For 6 crystals of space group Pmc2_1 that contain boron, the density, lattice parameter a, formation energy and lattice parameter b were calculated with PET-MAD-S 1.6 in UPET. The results follow.

| crystal | density (g/cm³) | a (Å) | formation energy (eV/atom) | b (Å) |
|---|---|---|---|---|
| HfTiBC | 9.40 | 3.002 | -0.7206 | 4.78 |
| GaBP2 | 3.80 | 3.460 | -0.3221 | 6.19 |
| HfVB2 | 9.46 | 3.099 | -0.8224 | 4.69 |
| HfTiB2 | 8.72 | 3.131 | -0.8790 | 4.81 |
| ZrHfB2 | 9.14 | 3.202 | -0.8497 | 5.05 |
| ScHfB2 | 7.75 | 3.173 | -0.7160 | 5.07 |

Where the lattice parameter b is larger, the lattice parameter a is mostly larger too. The trend does not hold for HfTiBC against HfVB2. Although HfTiBC has a larger lattice parameter b, 4.78 Å compared with 4.69 Å, its lattice parameter a of 3.002 Å is smaller than the 3.099 Å of HfVB2.